**Table of distance to the site's neighbours, change in volume per atom and substitution energy for point defects in crystals that contain aluminium**

Using VASP at the rev-vdW-DF2 level, the distance to the site's neighbours, change in volume per atom and substitution energy were obtained for 11 point defects in crystals that contain aluminium. They are listed below.

| crystal | crystal structure | defect | mean distance to neighbours (Å) | change in volume (%) | substitution energy (eV) |
|---|---|---|---|---|---|
| AlGe2SbTe5 | P3m1 | P-doped, cell of 36 atoms | 2.72 | -2.561 | 0.69 |
| AlSe | P-6m2 | P-doped, cell of 32 atoms | 2.33 | -1.709 | 1.52 |
| CrAlCl2O2 | Pmm2 | Co-doped, cell of 24 atoms | 2.07 | -0.631 | 2.38 |
| AlBN2 | Cm | O-doped, cell of 32 atoms | 1.57 | -0.103 | -0.18 |
| AlAgSb2Te5 | P3m1 | Ge-doped, cell of 36 atoms | 2.97 | 0.483 | 0.58 |
| Al8Se7S | Pm | I-doped, cell of 32 atoms | 2.85 | 1.282 | 1.28 |
| ScAlSe3 | P3m1 | Sn-doped, cell of 35 atoms | 2.73 | 2.060 | 2.00 |
| Mg2Al2Se5 | P-3m1 | Sn-doped, cell of 36 atoms | 2.70 | 2.082 | 2.04 |
| Al4TeSe2S | P3m1 | Bi-doped, cell of 32 atoms | 2.69 | 2.425 | 2.87 |
| AlB3N4 | Pm | Ge-doped, cell of 32 atoms | 2.01 | 2.996 | 4.09 |
| AlClO | Pmmn | F-doped, cell of 24 atoms | 2.25 | 3.046 | 3.34 |

The largest change in volume per atom belongs to F-doped AlClO (3.046 %) and the smallest to P-doped AlGe2SbTe5 (-2.561 %). Crystals with a higher substitution energy mostly have a larger change in volume per atom as well. P-doped AlSe and Ge-doped AlAgSb2Te5 go against this: P-doped AlSe has the higher substitution energy (1.52 eV against 0.58 eV), yet its change in volume per atom is smaller (-1.709 % against 0.483 %). Defect energies here are for neutral defects, with atoms exchanged with the pure elements.